## Summary of band gap and mean nearest-neighbour distance across films with (010) faces that contain oxygen

I've put the band gap and mean nearest-neighbour distance of 12 films with (010) faces that contain oxygen into the table below. The figures come from PBEsol calculations run in CP2K 2026.2.

| crystal | crystal structure | film | band gap (eV) | mean nearest-neighbour distance (Å) |
|---|---|---|---|---|
| LaTaO4(010) | Cmc2_1 | 14.7 Å | 3.411 | 2.012 |
| NbGaO4(010) | P2/c | 16.7 Å | 2.777 | 1.910 |
| V2CdO6(010) | C2/m | 5.4 Å | 2.587 | 1.747 |
| HfSnO4(010) | P2_1/m | 3.5 Å | 2.447 | 1.988 |
| Hf3TiO8(010) | Immm | 10.0 Å | 2.256 | 1.952 |
| HfSiO4(010) | Cmmm | 6.5 Å | 2.099 | 1.828 |
| Ta2O5(010) | Cmmm | 6.5 Å | 1.908 | 1.913 |
| GeSnO4(010) | Cmmm | 6.6 Å | 0.978 | 1.949 |
| Sr2PdO3(010) | Immm | 4.0 Å | 0.580 | 2.138 |
| ZnCdO2(010) | Pmc2_1 | 18.0 Å | 0.266 | 2.016 |
| RuWO4(010) | Cmmm | 10.3 Å | 0.000 | 1.935 |
| VRuO4(010) | Cmmm | 6.6 Å | 0.000 | 1.836 |

There is no obvious link between the band gap and the mean nearest-neighbour distance here.